The minimum direct gaps of crystals that contain selenium

With PBE+D3 in GPAW 26.7.0, the minimum direct gaps were calculated for 10 crystals that contain selenium, and the table collects the results. Before these calculations, the structures were relaxed with LDA. The mean atomic mass comes from the formula, not from the calculations.

<table>
<tr><th>crystal</th><th>mean atomic mass (u)</th><th>minimum direct gap (eV)</th></tr>
<tr><td>Mg3SeS2 (P-3m1)</td><td>36.00</td><td>3.10</td></tr>
<tr><td>Be2Cd2SeS3 (Pmm2)</td><td>52.25</td><td>1.63</td></tr>
<tr><td>Mg2Cd2SeS3 (Pmm2)</td><td>56.07</td><td>1.80</td></tr>
<tr><td>Zn3SeS2 (Cc)</td><td>56.54</td><td>2.09</td></tr>
<tr><td>MgZnSe2 (P6_3mc)</td><td>61.91</td><td>1.81</td></tr>
<tr><td>Li2In2Se3S (C2)</td><td>64.06</td><td>1.85</td></tr>
<tr><td>Zn2Cd2SeS3 (Pmm2)</td><td>66.34</td><td>1.29</td></tr>
<tr><td>BeCdTeSe (Pmm2)</td><td>82.00</td><td>1.16</td></tr>
<tr><td>ZnCdTeSe (Pmm2)</td><td>96.09</td><td>0.69</td></tr>
<tr><td>In2Au2Se3S (C2)</td><td>111.57</td><td>0.84</td></tr>
</table>

The minimum direct gap ranges from 0.69 eV for ZnCdTeSe to 3.10 eV for Mg3SeS2. As a tendency, crystals whose mean atomic mass is higher have a smaller minimum direct gap. An exception is Li2In2Se3S: its mean atomic mass is higher than that of Be2Cd2SeS3 (64.06 u against 52.25 u), yet its minimum direct gap is larger (1.85 eV against 1.63 eV). Among the crystals, 3 contain magnesium. Their mean minimum direct gap is 2.24 eV, that of the others 1.36 eV.